**The transverse speed of sound and elastic constant C33 of crystals of space group R-3m**

We look at the transverse speed of sound and elastic constant C33 of 9 crystals of space group R-3m. The numbers are calculated, not measured. The method is EAM, and the program is LAMMPS. The column for mean atomic mass comes from the chemical formula alone.

| crystal | mean atomic mass (u) | transverse speed of sound (km/s) | C33 (GPa) |
|---|---|---|---|
| Pd5Pt3 | 139.7 | 2.00 | 359 |
| FeCoPt2 | 126.2 | 1.88 | 324 |
| Al2Co5Pt | 68.0 | 2.41 | 317 |
| Ni5Cu3 | 60.5 | 2.97 | 308 |
| Co5Cu3 | 60.7 | 2.65 | 283 |
| FeNi2Pt | 92.1 | 2.01 | 269 |
| Cu6Pt | 82.3 | 1.93 | 239 |
| Co2Ag3 | 88.3 | 2.23 | 234 |
| ZrTa | 136.1 | 1.51 | 182 |

The transverse speed of sound and the mean atomic mass tend to move in opposite directions. A higher transverse speed of sound mostly comes with a lower mean atomic mass. Compare Pd5Pt3 with FeCoPt2. The transverse speed of sound of Pd5Pt3 is higher, 2.00 km/s against 1.88 km/s. But the mean atomic mass of Pd5Pt3 is higher, 139.7 u against 126.2 u. Likewise, compare FeNi2Pt with Cu6Pt. The transverse speed of sound of FeNi2Pt is 2.01 km/s, and that of Cu6Pt is 1.93 km/s. The higher transverse speed of sound belongs to FeNi2Pt. The mean atomic mass of FeNi2Pt is nevertheless higher, with 92.1 u against 82.3 u. For Pd5Pt3 and FeNi2Pt, the transverse speed of sound nearly matches, at 2.00 km/s and 2.01 km/s. The mean atomic mass clearly does not, at 139.7 u and 92.1 u.